# Table of formation energy and volume per atom for crystals of three elements

This table gives formation energy and volume per atom for 16 crystals of three elements. None of these values are measured. They come from rev-vdW-DF2 calculations carried out in CP2K.

| crystal | structure | formation energy (eV/atom) | volume per atom (Å³) |
|---|---|---|---|
| HfTa2C3 | P-3m1 | −0.9325 | 11.442 |
| Si9Ge2C | P3m1 | 0.1894 | 19.308 |
| Cd2SeS | R-3m | −0.5924 | 22.257 |
| Hf2Se3S | P3m1 | −1.5145 | 24.026 |
| In4Sb3N | P-43m | 0.1214 | 30.403 |
| In2TeS | Ima2 | −0.4184 | 29.746 |
| NbW3Se8 | Pm | −0.5207 | 21.556 |
| NbSeS | P-6m2 | −1.0386 | 21.153 |
| Al2Ru3Mo3 | R32 | −0.1469 | 14.743 |
| WSnS4 | P-6m2 | −0.4579 | 20.294 |
| RuWSi | half-Heusler | −0.1103 | 16.374 |
| Si3GeC4 | P3m1 | 0.0631 | 11.163 |
| Si2SnC | Cm | 0.3514 | 17.819 |
| W3SnS8 | Imm2 | −0.6665 | 19.363 |
| HfWSe4 | P3m1 | −0.7606 | 23.203 |
| HfInN2 | P4/mmm | −0.7599 | 12.588 |

Looking at the volume per atom column, the largest value is 30.403 Å³ for In4Sb3N and the smallest is 11.163 Å³ for Si3GeC4. For this set of crystals, the volume per atom does not follow the formation energy in any obvious way. Although the formation energy of HfWSe4 (−0.7606 eV/atom) is close to that of HfInN2 (−0.7599 eV/atom), their volumes per atom differ clearly, at 23.203 Å³ and 12.588 Å³.